The table below lists the band gap, effective electron mass and formation energy of 11 crystals that contain aluminium, all calculated with r2SCAN in VASP.

```json
[
  {"crystal": "LaLu5Al2O12 (Cm)", "band gap (eV)": 4.600, "electron mass (mₑ)": 0.415, "formation energy (eV/atom)": -3.725},
  {"crystal": "Mg3Al2SnO8 (Cm)", "band gap (eV)": 3.671, "electron mass (mₑ)": 0.369, "formation energy (eV/atom)": -2.883},
  {"crystal": "ZrAl2PbO6 (P4/mmm)", "band gap (eV)": 2.119, "electron mass (mₑ)": 0.747, "formation energy (eV/atom)": -2.817},
  {"crystal": "Al2Ga3N5 (I-4m2)", "band gap (eV)": 3.063, "electron mass (mₑ)": 0.240, "formation energy (eV/atom)": -1.070},
  {"crystal": "Sc2AlIn3N6 (Pm)", "band gap (eV)": 2.177, "electron mass (mₑ)": 0.412, "formation energy (eV/atom)": -0.862},
  {"crystal": "YAl2InN4 (Pmmm)", "band gap (eV)": 1.469, "electron mass (mₑ)": 0.183, "formation energy (eV/atom)": -0.837},
  {"crystal": "AlGa2N3 (C2/m)", "band gap (eV)": 1.483, "electron mass (mₑ)": 0.248, "formation energy (eV/atom)": -0.619},
  {"crystal": "ScAlGa6N8 (C2/m)", "band gap (eV)": 1.148, "electron mass (mₑ)": 0.233, "formation energy (eV/atom)": -0.592},
  {"crystal": "AlGaSbP (I-4m2)", "band gap (eV)": 0.698, "electron mass (mₑ)": 0.132, "formation energy (eV/atom)": -0.356},
  {"crystal": "AlAgSnTe4 (I-4)", "band gap (eV)": 0.899, "electron mass (mₑ)": 0.400, "formation energy (eV/atom)": -0.332},
  {"crystal": "AlGaIn2Sb3As (Cm)", "band gap (eV)": 0.383, "electron mass (mₑ)": 0.036, "formation energy (eV/atom)": -0.281}
]
```

At the top end of the effective electron mass values sits ZrAl2PbO6 with 0.747 mₑ. At the bottom end is AlGaIn2Sb3As with 0.036 mₑ. The effective electron mass and the band gap largely go together in this set: a larger effective electron mass usually comes with a larger band gap. ZrAl2PbO6 and Mg3Al2SnO8 run against this pattern. ZrAl2PbO6 has the larger effective electron mass (0.747 mₑ vs. 0.369 mₑ), and still its band gap, 2.119 eV, is smaller than the 3.671 eV found for Mg3Al2SnO8. The 3 crystals that contain oxygen have a mean effective electron mass of 0.510 mₑ, compared with 0.235 mₑ for the rest. With a nearly equal effective electron mass (0.415 mₑ versus 0.412 mₑ), LaLu5Al2O12 and Sc2AlIn3N6 still have a markedly different band gap, 4.600 eV versus 2.177 eV.